Films with (110) faces: density of states near the Fermi level and work function

Below you will find 16 films with (110) faces, together with their density of states near the Fermi level and work function. These numbers were calculated using CP2K and LDA. A separate method, PBE, was used to relax the crystal structures before these calculations were run.

```
crystal	crystal structure	film	DOS within 0.2 eV of the Fermi level (states/eV per atom)	work function (eV)
ZrInCN(110)	P4/mmm	7.0 Å	0.29	4.053
ZnCu(110)	CsCl type	10.5 Å	0.30	5.010
Al2Cu(110)	Immm	9.0 Å	0.32	4.219
MgCd(110)	Pmma	8.2 Å	0.37	4.014
CrS2(110)	I-42d	9.0 Å	0.37	5.406
ZrTi2N3(110)	I4/mmm	6.6 Å	0.40	3.121
YAlSi(110)	Cmcm	11.2 Å	0.45	4.226
AlCu2Mo(110)	P4/mmm	7.9 Å	0.47	4.741
AlNi(110)	CsCl type	14.3 Å	0.51	4.871
Zn2GaNi3(110)	P4/mmm	5.9 Å	0.57	4.841
Al2CoAg(110)	P4/mmm	4.1 Å	0.71	4.709
AlFe(110)	CsCl type	4.1 Å	0.92	4.476
TiCu(110)	P4/nmm	6.6 Å	1.03	4.475
TiAl(110)	P4/mmm	8.0 Å	1.10	4.132
LaHg(110)	CsCl type	8.3 Å	1.16	3.470
Ti3Co2Mo(110)	Fmm2	6.4 Å	1.27	4.320
```

- In this table, the work function and the density of states near the Fermi level show no clear relation to each other.
- The work function ranges from 3.121 eV for ZrTi2N3(110) up to 5.406 eV for CrS2(110).
- ZrInCN(110) and TiAl(110) have nearly the same work function (4.053 eV and 4.132 eV), but their density of states near the Fermi level differs clearly: 0.29 states/eV per atom against 1.10 states/eV per atom.